## Energy above the bulk and electron affinity of single layers

Below are the energy above the bulk and electron affinity for 12 single layers. All values were calculated with rev-vdW-DF2 using CP2K.

\begin{tabular}{lrr}
\hline
crystal & energy above the bulk (J/m²) & electron affinity (eV) \\
\hline
HfPtS4 & 0.40 & 5.3 \\
NbS2Cl2 & 0.27 & 4.2 \\
V2O5 & 0.34 & 7.5 \\
HfTiSe2S2 & 0.36 & 5.7 \\
PtSnS4 & 0.37 & 5.1 \\
W2SeS3 & 0.43 & 3.7 \\
AlPN2 & 0.31 & 4.7 \\
ZrHfTiSe6 & 0.35 & 5.4 \\
AlCuSb4Te8 & 0.39 & 3.5 \\
BAs & 0.33 & 4.1 \\
BiSbSe3 & 0.37 & 5.1 \\
Nb2Sn3S10 & 0.40 & 5.7 \\
\hline
\end{tabular}

At the top of the range of electron affinity is V2O5 with 7.5 eV. At the bottom is AlCuSb4Te8 with 3.5 eV. No clear connection between electron affinity and energy above the bulk appears among the crystals listed.